Computed product of resistivity and mean free path, basal-plane Drude plasma energy and density of states near the Fermi level for crystals of space group I4_1/amd

The table below lists the product of resistivity and mean free path, basal-plane Drude plasma energy and density of states near the Fermi level of 9 crystals of space group I4_1/amd, as calculated with PBEsol in Quantum ESPRESSO.

```
crystal  resistivity × mean free path (×10⁻¹⁶ Ω m²)  basal-plane Drude plasma energy (eV)  DOS within 0.2 eV of the Fermi level (states/eV per atom)
PtRh                                           3.85                                  8.42                                                        1.7
CuPt                                          12.26                                  4.35                                                        0.8
Sc2C                                          24.90                                  1.94                                                        0.8
AgPt                                          13.73                                  4.28                                                        0.7
Sn                                             8.19                                  9.48                                                        0.5
MoB2                                           6.37                                  7.92                                                        0.4
NbB2                                           6.23                                  8.28                                                        0.3
TaB2                                           6.07                                  8.97                                                        0.3
AlPt                                          14.17                                  6.59                                                        0.2
```

- Of the crystals in the table, Sn had the highest basal-plane Drude plasma energy, at 9.48 eV, and Sc2C the lowest, at 1.94 eV.
- The product of resistivity and mean free path and the basal-plane Drude plasma energy generally moved in opposite directions: a larger product of resistivity and mean free path mostly went with a lower basal-plane Drude plasma energy.
- This tendency did not hold for Sn and PtRh. Although Sn had the larger product of resistivity and mean free path (8.19 ×10⁻¹⁶ Ω m² against 3.85 ×10⁻¹⁶ Ω m²), its basal-plane Drude plasma energy of 9.48 eV was higher than the 8.42 eV of PtRh.
- The 3 crystals that contain boron had a mean basal-plane Drude plasma energy of 8.39 eV, compared with 5.84 eV for the others.